The values of net spin moment per atom and volume per atom in this table are calculated, not measured. They come from PBE runs in VASP for 12 crystals that contain iron.

\begin{tabular}{lrrr}
\hline
crystal & structure & net moment per atom (μB) & volume per atom (Å³) \\
\hline
Ca4Fe3C5 & C2/m & 0.36 & 16.04 \\
La2Cr2Fe15 & R-3m & 1.44 & 13.70 \\
Fe5Ag5C2 & F-43m & 0.55 & 13.26 \\
Fe5Pt2Os & Cmmm & 1.45 & 12.99 \\
Fe2Co4W6B & Fd-3m & 0.00 & 12.54 \\
FeNi2Rh & P3m1 & 1.15 & 12.18 \\
Ti3FeCo8 & P6\_3mc & 0.78 & 12.13 \\
MnFe4Co3 & Cmmm & 2.19 & 11.49 \\
Fe3Co2 & C2/m & 2.26 & 11.48 \\
FeWO4 & P2/c & 0.67 & 11.28 \\
Sc2FeRuO6 & R3 & 0.40 & 11.22 \\
FeNi6 & C2/m & 0.91 & 11.00 \\
\hline
\end{tabular}

The net spin moment per atom is largest for Fe3Co2, with 2.26 μB. It is smallest for Fe2Co4W6B, with 0.00 μB. These data show no clear trend of volume per atom with net spin moment per atom.